Calculated mean nearest-neighbour distance and density of states near the Fermi level of crystals that contain chromium

VASP 6.6.1 calculations with PBEsol provided the mean nearest-neighbour distance and density of states near the Fermi level of the 8 crystals that contain chromium in the table.

| crystal | structure | mean nearest-neighbour distance (Å) | DOS within 0.2 eV of the Fermi level (states/eV per atom) |
|---|---|---|---|
| CrIr3 | Cu3Au type | 2.6719 | 0.711 |
| Cr3Pt | P6_3/mmc | 2.4651 | 1.182 |
| NbCr2Si6 | C222 | 2.4630 | 0.436 |
| Cr3Pt | Pm-3n | 2.3749 | 1.481 |
| Ta2Nb2CrN5 | P-6m2 | 2.1701 | 0.299 |
| HfTaCrN3 | Imm2 | 2.1185 | 0.406 |
| CrPtO2 | R-3m | 1.9685 | 0.173 |
| CrTeO6 | P4/mmm | 1.8255 | 0.291 |

In general, the mean nearest-neighbour distance is larger where the density of states near the Fermi level is higher. Contrary to this tendency, the mean nearest-neighbour distance of Cr3Pt (Pm-3n) (2.3749 Å) is smaller than that of CrIr3 (2.6719 Å), even though the density of states near the Fermi level of Cr3Pt (Pm-3n) (1.481 states/eV per atom) is higher than that of CrIr3 (0.711 states/eV per atom). Among the crystals, the 3 that contain platinum average 0.945 states/eV per atom in density of states near the Fermi level, against 0.429 states/eV per atom for the remainder. The highest and lowest values of the density of states near the Fermi level are those of Cr3Pt (Pm-3n) (1.481 states/eV per atom) and CrPtO2 (0.173 states/eV per atom).